## Table of minimum direct gap, electron affinity and ionisation energy for films with (110) faces

The table lists 7 films with (110) faces together with their minimum direct gap, electron affinity and ionisation energy, as calculated with PBE in GPAW.

<table>
<tr><th>crystal</th><th>crystal structure</th><th>film</th><th>minimum direct gap (eV)</th><th>electron affinity (eV)</th><th>ionisation energy (eV)</th></tr>
<tr><td>C(110)</td><td>diamond</td><td>5.1 Å, H-capped</td><td>2.35</td><td>1.15</td><td>3.505</td></tr>
<tr><td>CsK2I3(110)</td><td>–</td><td>10 Å, K at the surface</td><td>2.87</td><td>2.34</td><td>5.203</td></tr>
<tr><td>Ba2Te3(110)</td><td>I4_1md</td><td>4.7 Å</td><td>1.32</td><td>3.04</td><td>4.276</td></tr>
<tr><td>HfGeTe4(110)</td><td>Cmc2_1</td><td>3.8 Å</td><td>1.31</td><td>3.77</td><td>5.034</td></tr>
<tr><td>ZnSe(110)</td><td>–</td><td>12 Å, Se at the surface</td><td>1.65</td><td>4.04</td><td>5.697</td></tr>
<tr><td>GaP(110)</td><td>zinc blende</td><td>5.8 Å</td><td>0.87</td><td>4.85</td><td>5.391</td></tr>
<tr><td>Zn2CdO3(110)</td><td>–</td><td>10 Å, Cd at the surface</td><td>0.36</td><td>4.93</td><td>5.290</td></tr>
</table>

The minimum direct gap is largest for CsK2I3(110) and smallest for Zn2CdO3(110), with values of 2.87 eV and 0.36 eV. On the whole, the electron affinity goes down as the minimum direct gap goes up, although some crystals may not fit the trend. The trend does not hold for CsK2I3(110) compared with C(110). With 2.87 eV against 2.35 eV, CsK2I3(110) has the larger minimum direct gap, but its electron affinity of 2.34 eV is larger than that of C(110), which is 1.15 eV.